The following table collects calculated density, lattice parameter a and lattice parameter b for 6 crystals of space group Immm that contain nitrogen. We obtain them with PET-MAD-S 1.6+D3(BJ) in UPET 0.3.1.

```
crystal  density (g/cm³)  a (Å)   b (Å)
Sc2GaN3             5.25   3.10  4.4638
Sc2InN3             5.87   3.21  4.5393
Sc2AlN3             4.30   3.04  4.4098
YSc2N3              4.96   3.25  4.6337
Lu2YN3              9.86   3.37  4.7634
Sc2BiN3             7.30   3.29  4.7348
```

Ranking by lattice parameter a reproduces the ranking by lattice parameter b exactly. When one element moves down its group and the rest stays the same, the lattice parameter a increases each time: Sc2AlN3 3.04 Å, Sc2GaN3 3.10 Å, Sc2InN3 3.21 Å. The lattice parameter a ranges from 3.04 Å for Sc2AlN3 to 3.37 Å for Lu2YN3.